Volume per atom and density of states near the Fermi level across a set of crystals that contain magnesium

We calculated the volume per atom and density of states near the Fermi level of 9 crystals that contain magnesium with vdW-DF, using SIESTA 5.4.2. The results are shown in the table below.

| crystal | structure | volume per atom (Å³) | DOS within 0.2 eV of the Fermi level (states/eV per atom) |
|---|---|---|---|
| MgZn2 | cubic Laves | 16.92 | 0.2 |
| LaMg3 | Fm-3m | 27.08 | 0.5 |
| YMg3 | Fm-3m | 24.92 | 0.5 |
| SrMg3 | Fm-3m | 29.00 | 0.7 |
| CaMg3 | Fm-3m | 26.43 | 0.6 |
| Li2Mg | cubic Laves | 20.10 | 0.5 |
| LiMgH2 | P4/mmm | 12.41 | 0.2 |
| MgH2 | fluorite | 9.15 | 0.0 |
| LiMg | P4/mmm | 20.72 | 0.4 |

The crystal with the highest density of states near the Fermi level is SrMg3 (0.7 states/eV per atom), and the one with the lowest density of states near the Fermi level is MgH2 (0.0 states/eV per atom). As a rule, crystals with a larger volume per atom also have a higher density of states near the Fermi level, though the rule does not hold in every case. LaMg3 does not follow this pattern. Its volume per atom of 27.08 Å³ is larger than the 26.43 Å³ of CaMg3, yet its density of states near the Fermi level, 0.5 states/eV per atom, is lower than that of CaMg3 (0.6 states/eV per atom).